**Results of a calculation of minimum direct gaps for crystals of four elements**

The following table gives calculated values of minimum direct gaps for 7 crystals of four elements. The calculations were carried out in SIESTA 5.4.2 at the PBEsol+D3(BJ) level. Before these calculations, the crystal structures had been relaxed with r2SCAN+D3(BJ). The mean atomic mass is included for comparison. It follows from the formula and is not an outcome of the calculations.

```
crystal     structure  minimum direct gap (eV)  mean atomic mass (u)
BiSbTe2Se        P2/m                     0.17                132.98
In4TeSe2S        P3m1                     0.28                 97.11
Ga4TeSe2S        P3m1                     0.47                 74.56
H9C14NO        P2_1/c                     0.51                  8.29
GaIn3Se2S2        R3m                     0.51                 79.53
Ga7InSe7S        P3m1                     0.87                 74.23
Al4TeSe2S        P3m1                     1.35                 53.19
```

The minimum direct gap spans a range from 0.17 eV for BiSbTe2Se up to 1.35 eV for Al4TeSe2S. On the whole, the mean atomic mass is lower where the minimum direct gap is larger, even if not every pair of crystals follows this pattern. One pair that departs from this trend is Ga7InSe7S and H9C14NO. Although the minimum direct gap of Ga7InSe7S is larger (0.87 eV compared with 0.51 eV), its mean atomic mass of 74.23 u is higher than the 8.29 u found for H9C14NO. The series Al4TeSe2S 1.35 eV, Ga4TeSe2S 0.47 eV, In4TeSe2S 0.28 eV differs only in one element, which moves down a group of the periodic table, and the minimum direct gap drops with every step.